# The density of states near the Fermi level, substitution energy, change in volume per atom and distance to the site's neighbours of gallium-doped crystals

Calculations with PBEsol, performed in VASP 6.6.1, provide the density of states near the Fermi level, substitution energy, change in volume per atom and distance to the site's neighbours of 11 gallium-doped crystals, which are shown in the table.

\begin{tabular}{lrrrrrr}
\hline
crystal & crystal structure & defect & DOS within 0.4 eV of the Fermi level (states/eV per atom) & substitution energy (eV) & change in volume (\%) & mean distance to neighbours (Å) \\
\hline
Ti3Co3Si2Ge & P-6 & Ga-doped, cell of 27 atoms & 0.751 & 1.28 & 0.717 & 2.5113 \\
CaSi2 & R-3m & Ga-doped, cell of 48 atoms & 0.212 & 0.21 & 0.563 & 2.4689 \\
Cd & hcp & Ga-doped, cell of 36 atoms & 0.254 & 0.31 & 0.030 & 3.1177 \\
Ta3Al5 & P4/mmm & Ga-doped, cell of 32 atoms & 0.440 & 0.05 & -0.025 & 2.8317 \\
LaRhGe3 & I4mm & Ga-doped, cell of 25 atoms & 0.319 & -0.01 & -0.034 & 2.5852 \\
Zn2AuPtGe2 & R3m & Ga-doped, cell of 24 atoms & 0.377 & -0.24 & -0.130 & 2.8127 \\
CaAl9CoAu & P-6m2 & Ga-doped, cell of 24 atoms & 0.348 & 0.10 & -0.188 & 2.8016 \\
AlPtMo6 & Pm-3 & Ga-doped, cell of 32 atoms & 0.652 & 0.22 & -0.226 & 2.7626 \\
IrO2 & rutile & Ga-doped, cell of 24 atoms & 0.450 & -2.63 & -0.597 & 1.9718 \\
ZrNi4Sn & F-43m & Ga-doped, cell of 24 atoms & 0.865 & -0.19 & -1.363 & 2.8215 \\
SiSn2C & P-4m2 & Ga-doped, cell of 32 atoms & 0.203 & -0.22 & -1.689 & 2.2590 \\
\hline
\end{tabular}

The values of change in volume per atom span the interval between Ga-doped SiSn2C, at -1.689 %, and Ga-doped Ti3Co3Si2Ge, at 0.717 %. As a rule, though not without exceptions, the crystals whose change in volume per atom is larger are also those whose substitution energy is higher. A case that does not fit is that of Ga-doped Ta3Al5 and Ga-doped AlPtMo6. The change in volume per atom is -0.025 % for Ga-doped Ta3Al5 and -0.226 % for Ga-doped AlPtMo6, and the substitution energy is 0.05 eV and 0.22 eV, so the crystal with the larger change in volume per atom here has the lower substitution energy.

The defects are neutral, and their energies refer to atoms exchanged with the pure elements.